For 8 crystals of space group Cm that contain carbon, the lattice parameter c, formation energy and mean nearest-neighbour distance were calculated with AM05 in SIESTA and are given in the table.

```
crystal    c (Å)  formation energy (eV/atom)  mean nearest-neighbour distance (Å)
Ti3Mo3C5   5.292                      −0.630                                2.056
SiGe4C     6.906                       0.388                                2.177
TaNb2CO2   5.883                      −1.290                                2.214
TaNb2CN2   5.873                      −1.088                                2.215
SiGe8SnC2  6.622                       0.369                                2.219
Ge4SnC     6.766                       0.467                                2.283
TaNb2P2C   6.348                      −0.664                                2.333
Si8GeSn6C  8.004                       0.302                                2.357
```

Among these crystals, the formation energy is highest for Ge4SnC (0.467 eV/atom) and lowest for TaNb2CO2 (−1.290 eV/atom). Most crystals with a larger lattice parameter c also show a higher formation energy. Compared with Ti3Mo3C5, TaNb2CO2 goes against the tendency. Its lattice parameter c is larger (5.883 Å against 5.292 Å), but its formation energy is lower (−1.290 eV/atom against −0.630 eV/atom). Si8GeSn6C and Ge4SnC also depart from the tendency. Although Si8GeSn6C has the larger lattice parameter c of the two (8.004 Å against 6.766 Å), its formation energy of 0.302 eV/atom is lower than the 0.467 eV/atom found for Ge4SnC.

Calculations of this kind do not show whether all of these crystals can be made. Some of them exist only on paper.